**Density and lattice parameter a for crystals of space group P2 that contain oxygen, as calculated**

Calculations with SevenNet-l3i5 in SevenNet 0.13.0 give the density and lattice parameter a for the 12 crystals of space group P2 that contain oxygen in the table below. Note the difference in origin: the mean atomic mass follows from the formula, while the other values were calculated. Some of these crystals exist only on paper, and calculations like these do not show which of them can be made.

| crystal | density (g/cm³) | a (Å) | mean atomic mass (u) |
|---|---|---|---|
| ZrSiSnO6 | 2.95 | 5.648 | 37.1 |
| ZrHfTiNbO8 | 5.46 | 5.626 | 44.9 |
| ZrHf2TiO8 | 6.29 | 5.608 | 52.0 |
| SiGeO4 | 3.30 | 5.604 | 27.5 |
| TiSiGeO6 | 2.65 | 5.324 | 27.2 |
| LaYNb2O8 | 5.60 | 5.244 | 45.1 |
| NdYTa2O8 | 7.62 | 5.221 | 60.3 |
| Li6BiAsO8 | 4.82 | 5.159 | 28.3 |
| YScTa2O8 | 6.86 | 4.991 | 52.0 |
| MgCdW2O8 | 7.07 | 4.908 | 52.7 |
| Hf2GeSnO8 | 8.04 | 4.803 | 56.4 |
| SiGe2PbO8 | 6.88 | 4.530 | 42.4 |

The lattice parameter a ranges from 4.530 Å for SiGe2PbO8 up to 5.648 Å for ZrSiSnO6. Crystals with a larger lattice parameter a mostly have a lower density. One exception: ZrHfTiNbO8 has a larger lattice parameter a than TiSiGeO6 (5.626 Å against 5.324 Å), while its density is higher (5.46 g/cm³ against 2.65 g/cm³). Splitting the table in two, we find a mean lattice parameter a of 5.627 Å for the 3 crystals that contain zirconium and of 5.087 Å for the rest.